### Calculated volume per atom, formation energy and Fermi velocity for crystals of space group P4/mmm

The 13 crystals of space group P4/mmm in the following table were each treated with SCAN in VASP 6.6.1, and the table shows the calculated volume per atom, formation energy and Fermi velocity.

```
crystal,volume per atom (Å³),formation energy (eV/atom),mean Fermi velocity (×10⁵ m/s)
TaRuC2,10.54,0.1532,3.4
CoRuSi2,11.24,-0.5403,4.2
FeCo3,10.87,-0.0516,4.4
TaCo2Cu,11.86,-0.0574,4.4
TaCuIr2,13.93,-0.4831,5.3
NiRuSi2,11.51,-0.5152,5.3
Ru2WMo,14.32,0.0790,5.6
TaAl2Cu,14.43,-0.3044,6.7
IrRu,13.45,-0.0817,7.7
TaNbC2,11.08,-0.6389,9.0
NaBi,27.72,-0.3747,11.4
ZnAgH2,11.33,0.5017,11.6
NaSb,25.31,-0.3860,12.0
```

ZnAgH2 has the highest formation energy in the table, at 0.5017 eV/atom, whereas the lowest formation energy belongs to TaNbC2, at −0.6389 eV/atom. Knowing the formation energy of a crystal in this table tells us little about its volume per atom.